In a series of VASP calculations with PBE, the density and volume per atom were determined for 8 crystals of space group P1, and the table summarizes the outcome. Unlike the other columns, the mean atomic mass was not calculated but derived from the formula of each crystal.

```json
[
  {"crystal": "GeSb2Te4", "density (g/cm³)": 5.3, "mean atomic mass (u)": 118.1, "volume per atom (Å³)": 36.65},
  {"crystal": "Zn5CdTe6", "density (g/cm³)": 5.4, "mean atomic mass (u)": 100.4, "volume per atom (Å³)": 30.67},
  {"crystal": "NbMoTe4", "density (g/cm³)": 6.9, "mean atomic mass (u)": 116.5, "volume per atom (Å³)": 28.14},
  {"crystal": "MgCd2S3", "density (g/cm³)": 3.8, "mean atomic mass (u)": 57.6, "volume per atom (Å³)": 25.09},
  {"crystal": "TaAl4", "density (g/cm³)": 4.3, "mean atomic mass (u)": 57.8, "volume per atom (Å³)": 22.52},
  {"crystal": "NaRh", "density (g/cm³)": 6.2, "mean atomic mass (u)": 62.9, "volume per atom (Å³)": 16.79},
  {"crystal": "V3Al13", "density (g/cm³)": 3.4, "mean atomic mass (u)": 31.5, "volume per atom (Å³)": 15.59},
  {"crystal": "Al6O", "density (g/cm³)": 2.8, "mean atomic mass (u)": 25.4, "volume per atom (Å³)": 14.92}
]
```

Of all the crystals listed, NbMoTe4 shows the highest density (6.9 g/cm³) and Al6O the lowest (2.8 g/cm³). A general tendency emerges from the data, in that a higher density is usually found in crystals with a higher mean atomic mass.

An exception to the trend appears when GeSb2Te4 is compared with NaRh. The mean atomic mass of GeSb2Te4, 118.1 u, is higher than that of NaRh, 62.9 u, and still its density is lower, 5.3 g/cm³ against 6.2 g/cm³. Although its atoms are heavier, GeSb2Te4 is the less dense of the two, because they take up more room: the volume per atom is 36.65 Å³, against 16.79 Å³ for NaRh. As density is the mean atomic mass divided by the volume per atom, the larger volume accounts for the result. For the 3 crystals that contain aluminium, the mean density is 3.5 g/cm³, and for all other crystals in the table it is 5.5 g/cm³.